# Results for crystals of four elements: net spin moment per atom and degree of spin polarisation near the Fermi level

The table below lists 13 crystals of four elements with their net spin moment per atom and degree of spin polarisation near the Fermi level. All values were calculated with r2SCAN in VASP. Before these calculations, all structures were relaxed with rev-vdW-DF2.

| crystal | net moment per atom (μB) | degree of spin polarisation (%) |
|---|---|---|
| VMnBr2N2 (P-6m2) | 1.0 | 72.2 |
| Mo2GeSnTe6 (R3) | 0.4 | 64.0 |
| Cr2SnPbO6 (P4mm) | 0.4 | 100.0 |
| Cr2GePbO6 (P4mm) | 0.4 | 100.0 |
| ReSnSe2S2 (P3m1) | 0.4 | 6.8 |
| FeWSeS3 (P3m1) | 0.3 | 65.6 |
| VGe2SbTe5 (P3m1) | 0.2 | 84.7 |
| NbVSe2S2 (P-3m1) | 0.2 | 37.5 |
| ZrVSe2S2 (P-3m1) | 0.2 | 78.1 |
| ReWTeSe3 (P3m1) | 0.1 | 74.9 |
| ReMoSeS3 (P3m1) | 0.1 | 66.0 |
| VPtSnSe6 (P3m1) | 0.1 | 74.2 |
| Ti2Si3Sn2C3 (R3m) | 0.1 | 25.3 |

Knowing the degree of spin polarisation near the Fermi level of a crystal here does not tell you much about its net spin moment per atom.